For 8 crystals that contain oxygen, we calculated the refractive index, band gap and minimum optical phonon frequency with PBEsol, using the unnamed code. The results are collected in the table below.

```
crystal	long-wavelength refractive index	band gap (eV)	min. optical phonon at Γ (cm⁻¹)
ScAuO2 (P6_3/mmc)	2.8	1.9	47
TiO2 (P4_2/nmc)	2.8	2.5	-99
YAuO2 (P6_3/mmc)	2.4	2.6	27
ZrTi3O8 (Pm)	2.0	3.0	29
Sr2NbGaO6 (Fm-3m)	2.2	3.4	-113
Na2CO3 (C2/m)	1.5	3.9	-73
Hf3GeO8 (P-43m)	2.2	4.3	108
Ba3Ta2O8 (R-3m)	1.9	4.5	-61
```

For these crystals, knowing the minimum optical phonon frequency tells you little about the refractive index. The minimum optical phonon frequency ranges from -113 cm⁻¹ for Sr2NbGaO6 to 108 cm⁻¹ for Hf3GeO8.

Keep in mind that PBEsol usually gives band gaps that are smaller than measured. By convention, the table lists imaginary phonon frequencies as negative numbers. If any appear, the structure in its present form is not stable.